## Crystals of space group P3m1, calculated mean nearest-neighbour distance and formation energy

The mean nearest-neighbour distance and formation energy shown here for 14 crystals of space group P3m1 are calculated values. Quantum ESPRESSO 7.5 was used, with PBEsol as the method.

```
crystal       mean nearest-neighbour distance (Å)  formation energy (eV/atom)
B2SbN                                        1.78                      0.7066
Cd2SiGeN4                                    1.88                      0.0123
VCr2WN4                                      2.05                     -0.7960
ScBP2                                        2.11                     -0.2473
V3WSi2C2                                     2.16                     -0.4817
TaWMo3N5                                     2.16                     -0.6499
In2AsN                                       2.29                      0.1153
CoNi3SiGe                                    2.32                     -0.3999
HfTa3Al2C2                                   2.35                     -0.6289
Si7Ge                                        2.36                      0.0153
Al5NiCuPt2                                   2.46                     -0.4796
Cd6TeS5                                      2.55                     -0.5587
Zn3Hg3Te5S                                   2.63                     -0.2338
Hg3Pb3Te4Se2                                 2.85                     -0.1496
```

For B2SbN, a formation energy of 0.7066 eV/atom is calculated, which is the highest in the table. The lowest formation energy is that of VCr2WN4, -0.7960 eV/atom. No clear relation between mean nearest-neighbour distance and formation energy is seen in this table. A mean formation energy of -0.6425 eV/atom is found for the 3 crystals that contain tungsten, compared with -0.1680 eV/atom for the rest.